## Minimum direct gap, density and mean nearest-neighbour distance of crystals of three elements

For 15 crystals of three elements, we calculated the minimum direct gap, density and mean nearest-neighbour distance. The calculations used PBE+D3(BJ) and were carried out in VASP.

```
crystal,structure,minimum direct gap (eV),density (g/cm³),mean nearest-neighbour distance (Å)
ZrHf3Se8,P-3m1,0.4,7.18,2.6680
Cd2TeS,P-4m2,0.5,5.39,2.6306
Bi2TeSe2,R-3m,0.5,7.81,2.9495
WSeS,Pm,1.2,8.76,2.4496
MoTeSe,P-3m1,1.3,7.65,2.5968
Al6PN5,P-6m2,1.4,2.21,1.9031
GaSbS3,C2/m,1.7,4.19,2.4038
Be3HgO4,I-42m,1.8,6.69,1.7554
ZrHfI8,P2,1.9,5.37,2.7702
BaCaH4,P-6m2,2.4,3.57,2.4647
Mg3SeS2,P-3m1,3.0,3.32,2.6079
BaSnF4,P4/nmm,3.6,5.23,2.3506
CsMgBr3,P6_3/mmc,4.2,4.06,2.8976
MgBe3O4,P3m1,4.7,2.97,1.6546
K3BrCl2,P-3m1,4.9,2.65,3.2642
```

K3BrCl2 has the largest minimum direct gap in the table. The smallest belongs to ZrHf3Se8. As a rule, the minimum direct gap is smaller where the density is higher.

BaSnF4 and Al6PN5 break the pattern. The density of BaSnF4, 5.23 g/cm³, is higher than the 2.21 g/cm³ of Al6PN5. Even so, its minimum direct gap is larger: 3.6 eV against 1.4 eV. The 3 crystals that contain magnesium have a mean minimum direct gap of 4.0 eV. The others average 1.8 eV.